Crystals of space group P2_1/c: volume per atom, Young's modulus and density

Here we look at 8 crystals of space group P2_1/c. Their volume per atom, Young's modulus and density were calculated with MACE-MPA-0+D3(BJ) in MACE and are given in the table.

| crystal | volume per atom (Å³) | Young's modulus (GPa) | density (g/cm³) |
|---|---|---|---|
| TeSeO6 | 11.15 | 210 | 5.6 |
| HfO2 | 11.57 | 233 | 10.1 |
| Y2ZrZnO6 | 12.52 | 193 | 5.7 |
| La2ScInO6 | 13.71 | 183 | 6.5 |
| NaTeHO4 | 13.79 | 28 | 3.7 |
| La2CdSnO6 | 14.32 | 133 | 7.0 |
| Y2ZrHgO6 | 14.70 | 105 | 6.4 |
| Sr2TaBiO6 | 14.81 | 128 | 7.4 |

The Young's modulus and the volume per atom mostly move in opposite directions here. The tendency does not hold everywhere. Compare Sr2TaBiO6 and NaTeHO4: the Young's modulus is 128 GPa for Sr2TaBiO6 and 28 GPa for NaTeHO4, while the volume per atom is 14.81 Å³ for Sr2TaBiO6 and 13.79 Å³ for NaTeHO4, so the volume per atom of Sr2TaBiO6 is larger. HfO2 has the highest Young's modulus here, 233 GPa, while NaTeHO4 has the lowest Young's modulus, 28 GPa.